Each of the 11 films that contain antimony in the table has its band gap, ionisation energy and electron affinity listed, as calculated with r2SCAN in VASP 6.6.1. The crystal structures had been relaxed with PBEsol before these calculations.

```
crystal             crystal structure                   film  band gap (eV)  ionisation energy (eV)  electron affinity (eV)
InBSbN(11-20)                    P3m1                  7.2 Å           0.23                     4.4                    4.20
Ga2BSb2As(100)                   Imm2                  7.9 Å           0.24                     4.6                    4.33
In3SbPN(11-20)                   P3m1                  6.1 Å           0.29                     4.8                    4.52
B2SbAs(11-20)                     R3m                  8.9 Å           0.46                     5.0                    4.57
Ga2In2SbAs3(11-20)                R3m                  8.5 Å           1.26                     5.1                    3.81
In2SbN(11-20)                     R3m                  3.9 Å           1.23                     5.2                    3.92
LiSbTe2(100)                  P-42_1m                  7.3 Å           1.04                     5.2                    4.15
Sb2AsS2(110)                     C2/m                 14.7 Å           0.43                     5.2                    4.79
Al5SbAs4(100)                   I-4m2                  8.2 Å           1.01                     5.2                    4.22
Al2SbP(110)                         –  9 Å, P at the surface           1.03                     5.3                    4.26
AlGaSbAs(11-20)                   R3m                  4.2 Å           1.75                     5.4                    3.64
```

In most pairs, the crystal with the higher ionisation energy also has the larger band gap. Al2SbP(110) and Ga2In2SbAs3(11-20) go against this. The ionisation energy is 5.3 eV for Al2SbP(110) and 5.1 eV for Ga2In2SbAs3(11-20), while the band gap is 1.03 eV for Al2SbP(110) and 1.26 eV for Ga2In2SbAs3(11-20), so Al2SbP(110) has the smaller band gap despite its higher ionisation energy. For the 3 crystals that contain boron, the mean band gap is 0.31 eV. For all other crystals it is 1.00 eV.